Computed lattice parameter c, volume per atom, density of states near the Fermi level and density for a set of crystals of space group P6/mmm that contain tin

Below are 6 crystals of space group P6/mmm that contain tin. For each one, Quantum ESPRESSO 7.5 calculations at the PBEsol level give the lattice parameter c, volume per atom, density of states near the Fermi level and density shown.

```
crystal  c (Å)  volume per atom (Å³)  DOS within 0.2 eV of the Fermi level (states/eV per atom)  density (g/cm³)
PtSn     4.478                20.579                                                        0.8             12.7
PdSn     4.414                20.125                                                        0.6              9.3
IrSn     4.333                19.528                                                        0.3             13.2
RhSn     4.296                19.096                                                        0.3              9.6
CoSn     4.168                16.361                                                        0.7              9.0
YRu3Sn2  4.125                18.969                                                        1.0              9.2
```

Of all entries, PtSn shows the largest volume per atom (20.579 Å³) and CoSn the smallest (16.361 Å³). You can see a tendency for the volume per atom to be larger where the lattice parameter c is larger. CoSn and YRu3Sn2 go against the tendency. The lattice parameter c of CoSn is larger (4.168 Å, compared with 4.125 Å), and still its volume per atom is smaller: 16.361 Å³ compared with 18.969 Å³. Go down the group in CoSn 16.361 Å³, RhSn 19.096 Å³, IrSn 19.528 Å³, and the volume per atom increases each time.